**Computed outward shift of the neighbours and maximum gap near the Fermi level of point defects in crystals that contain silicon**

The table below holds calculated values of outward shift of the neighbours and maximum gap near the Fermi level for 16 point defects in crystals that contain silicon. All of them come from PBEsol runs in GPAW 26.7.0.

```
crystal    crystal structure                                                                                 defect  mean outward shift of neighbours (Å)  max. gap near the Fermi level (eV)
Si3Ge                    R3m  Si vacancy (next to 4 Si), +1.5% biaxial strain in the (0001) plane, cell of 27 atoms                                -0.573                                 0.4
Si5SnC6                   Cm                                       C-on-Si antisite (site 5 of 5), cell of 24 atoms                                -0.206                                 0.7
Si5Ge                   C2/m                                             Si vacancy (site 3 of 5), cell of 23 atoms                                -0.148                                 0.4
Si2GeN4               P2_1/m                                              N vacancy (site 2 of 4), cell of 27 atoms                                -0.110                                 1.2
Ge2SiN4                   Cc                                      Si-on-Ge antisite (site 2 of 2), cell of 28 atoms                                -0.094                                 2.5
Si3N4                   P31c                                              N vacancy (site 3 of 4), cell of 27 atoms                                -0.086                                 1.2
Si3Ge3N8                  P3                                              N vacancy (site 3 of 8), cell of 27 atoms                                -0.053                                 2.2
Cr2MoSi6                C222                                                    Cr-on-Mo antisite, cell of 36 atoms                                -0.041                                 0.2
SiGe3                   P3m1                                      Si-on-Ge antisite (site 6 of 6), cell of 32 atoms                                -0.035                                 0.2
SiGe5N8                 R-3m                                             N vacancy (next to 4 Ge), cell of 27 atoms                                -0.027                                 0.7
SiGeO4                P2_1/c                                    O vacancy (next to 2 Ge and 1 Si), cell of 35 atoms                                -0.017                                 2.7
SiGe2                   C2/m           Ge-on-Si antisite, +0.5% biaxial strain in the (001) plane, cell of 36 atoms                                 0.038                                 0.4
SiGe                    Imm2                                      Ge-on-Si antisite (site 5 of 5), cell of 30 atoms                                 0.039                                 0.3
SiGeSn2C4              P-4m2                                                    Ge-on-Si antisite, cell of 32 atoms                                 0.075                                 1.2
Sr2Si                   Pnma                                             Sr vacancy (3-fold site), cell of 23 atoms                                 0.194                                 0.5
SiC                   Cmc2_1    Si vacancy (site 1 of 2), +2% biaxial strain in the (11-20) plane, cell of 31 atoms                                 0.307                                 0.4
```

The table reveals no clear link between the outward shift of the neighbours and the maximum gap near the Fermi level. The Si vacancy in Si3Ge shows the smallest outward shift of the neighbours, -0.573 Å, and the Si vacancy in SiC the largest, 0.307 Å.